Films with (100) faces that contain oxygen: electron affinity, ionisation energy and band gap

The table below gives the electron affinity, ionisation energy and band gap of 12 films with (100) faces that contain oxygen, calculated with HSE06@PBE in GPAW. Before these calculations, all structures were relaxed with PBEsol.

| crystal | crystal structure | film | electron affinity (eV) | ionisation energy (eV) | band gap (eV) |
|---|---|---|---|---|---|
| ZrHfO4(100) | I-4m2 | 4.0 Å | 2.2 | 8.57 | 6.33 |
| MgZnO2(100) | Pmn2_1 | 8.2 Å | 3.3 | 7.21 | 3.92 |
| ZrO2(100) | P4_2/nmc | 7.2 Å | 1.7 | 7.07 | 5.39 |
| BaSrO4(100) | Pmn2_1 | 5.1 Å | 0.8 | 4.71 | 3.87 |
| Li2SnO3(100) | Cmc2_1 | 15.1 Å | 3.6 | 7.48 | 3.85 |
| Ta3P3S2O13(100) | – | 10 Å, S at the surface | 4.2 | 6.97 | 2.82 |
| Mg2SnO4(100) | Pbam | 7.8 Å | 4.5 | 7.87 | 3.38 |
| CsCNO(100) | Pnma | 7.8 Å | 1.0 | 6.67 | 5.65 |
| BaTa2O6(100) | Pbam | 9.1 Å | 2.4 | 7.04 | 4.68 |
| SiO2(100) | P4_32_12 | 10.1 Å | 4.0 | 8.21 | 4.25 |
| ZrGeO4(100) | Cmmm | 9.8 Å | 6.5 | 8.87 | 2.38 |
| AlGa3O6(100) | – | 12 Å, Al at the surface | 3.8 | 8.09 | 4.33 |

Among these crystals, ZrHfO4(100) has the largest band gap (6.33 eV) and ZrGeO4(100) the smallest (2.38 eV). On the whole, the band gap and the electron affinity move in opposite directions: a larger band gap mostly goes with a smaller electron affinity. Compare BaTa2O6(100) with BaSrO4(100): the band gap is 4.68 eV for BaTa2O6(100) and 3.87 eV for BaSrO4(100), so BaTa2O6(100) has the larger band gap. Its electron affinity, however, is larger, 2.4 eV against 0.8 eV. The band gap of MgZnO2(100), 3.92 eV, is close to the 3.87 eV of BaSrO4(100). Their values of the electron affinity are well apart, 3.3 eV and 0.8 eV.